We have now calculated the band gaps for 17 crystals of space group I-42m that contain arsenic, using HSE06 in VASP, and the results are collected in the table. Before these calculations, we relaxed all structures with r2SCAN. The mean atomic mass in the table follows from the formula alone, so no calculation was needed for it.

```
crystal     mean atomic mass (u)  band gap (eV)
MgZnSn2As4                    78            0.6
CuAg2AsS4                     60            1.1
In2CdGeAs4                    89            0.4
In2CdSnAs4                    95            0.3
BeAl2SiAs4                    49            1.8
ZnBeSn2As4                    76            0.8
Cu3AsS4                       49            0.8
Ga4AsPN2                      52            0.0
BeCdPb2As4                   104            0.0
Al3InAs4                      62            2.2
Na3AsS4                       34            3.5
ZnBeSi2As4                    54            1.2
Al4SbAsP2                     46            1.6
Zn2GeSnAs4                    78            0.4
ZnBePb2As4                    99            0.0
Cu3AsSe4                      73            0.0
Ag3AsS4                       66            1.6
```

- Where the band gap is larger, the mean atomic mass is usually lower.
- The trend does not hold for ZnBeSn2As4 compared with Ga4AsPN2. With 0.8 eV against 0.0 eV, ZnBeSn2As4 has the larger band gap, but its mean atomic mass of 76 u is higher than that of Ga4AsPN2, which is 52 u.
- Splitting the table, we find a mean band gap of 1.9 eV for the 3 crystals that contain aluminium and 0.8 eV for the others.